## Computed formation energy, density and volume per atom for crystals of space group I4/mmm that contain carbon

The formation energy, density and volume per atom reported here for 12 crystals of space group I4/mmm that contain carbon are calculated values. I obtained them with PET-MAD-S 1.6, as implemented in UPET, and list them in the table. The mean atomic mass follows from the formula and does not depend on the calculations.

\begin{tabular}{lrrrr}
\hline
crystal & mean atomic mass (u) & formation energy (eV/atom) & density (g/cm³) & volume per atom (Å³) \\
\hline
Zn4CI4 & 86.8 & 0.337 & 6.33 & 22.778 \\
LaC2 & 54.3 & -0.391 & 5.24 & 17.216 \\
CaC2 & 21.4 & -0.192 & 2.19 & 16.223 \\
Hf4CN2 & 107.7 & -1.492 & 13.23 & 13.523 \\
Ge2BC2 & 36.0 & 0.995 & 4.93 & 12.142 \\
Zr2Ta3C5 & 78.5 & -0.855 & 10.98 & 11.872 \\
HfTa2NbC4 & 85.2 & -0.830 & 12.42 & 11.387 \\
Ti2Nb2C3N & 41.4 & -1.098 & 6.46 & 10.648 \\
Ti2NbCN2 & 38.1 & -1.512 & 6.21 & 10.192 \\
Ti3WC4 & 46.9 & -0.839 & 7.66 & 10.174 \\
Ti2MoCN2 & 38.6 & -1.265 & 6.53 & 9.825 \\
Ti3CN2 & 30.6 & -1.713 & 5.20 & 9.780 \\
\hline
\end{tabular}

I find the highest formation energy for Ge2BC2 (0.995 eV/atom) and the lowest formation energy for Ti3CN2 (-1.713 eV/atom). Crystals with a higher formation energy tend to have a larger volume per atom as well, although the trend is not strict. This does not hold for Ti3WC4 and Hf4CN2. Although Ti3WC4 has the higher formation energy (-0.839 eV/atom against -1.492 eV/atom), its volume per atom (10.174 Å³) is smaller than that of Hf4CN2 (13.523 Å³). I find a mean formation energy of -1.416 eV/atom for the 5 crystals that contain nitrogen, and of -0.254 eV/atom for the rest.

These calculations leave open whether each crystal can be made. Some of the structures exist only on paper.